Distance to the site's neighbours and change in volume per atom of point defects in crystals that contain indium: calculated values

This table holds calculated distance to the site's neighbours and change in volume per atom for 15 point defects in crystals that contain indium. The calculations used PBEsol and were run in ABINIT 10.8.3.

```
crystal     crystal structure                                              defect  mean distance to neighbours (Å)  change in volume (%)
In2AsP                  P-4m2                                              25% Pb                           2.7010                   6.2
ScAl2InO6                  R3                          Ga-doped, cell of 40 atoms                           1.9937                   1.1
Sc5InN6                 P-3m1                                            16.7% Si                           2.8100                  10.5
YScIn2N4                 Pmmm                          Hf-doped, cell of 32 atoms                           2.2547                  -0.8
InTe                   I4/mcm       25% Se, +1% biaxial strain in the (001) plane                           2.6261                  -1.6
GaIn3P4                 P-43m                                              25% Te                           2.8551                  11.5
GaInO3                    R3c                          Sn-doped, cell of 40 atoms                           2.1225                   1.1
AlInSbP                    Cm  25% Hg, +2.25% biaxial strain in the (11-20) plane                           2.6303                  -1.5
Al3InN4                  P3m1                                             12.5% C                           2.1124                   0.9
InN               zinc blende                                               25% S                           2.5454                  15.2
InAs                     R-3m     25% Sn, +0.8% biaxial strain in the (111) plane                           2.8383                   0.5
Ga2InN3                P6_3mc                                             16.7% C                           2.0310                   1.6
AlGa2In3P6               P3m1                                            16.7% Ge                           2.6429                   1.6
InBi                   P4/nmm                                              25% Sn                           3.2016                  -3.5
GaIn3SbP3                Pmm2                                            16.7% Sn                           2.7227                   0.7
```

I see no clear connection between the distance to the site's neighbours and the change in volume per atom of these crystals. Of the crystals in the table, InBi with 25% Sn has the largest distance to the site's neighbours, at 3.2016 Å, and Ga-doped ScAl2InO6 has the smallest distance to the site's neighbours, at 1.9937 Å. GaIn3P4 with 25% Te and InAs with 25% Sn have nearly the same distance to the site's neighbours (2.8551 Å and 2.8383 Å) but clearly different values of the change in volume per atom (11.5 % and 0.5 %).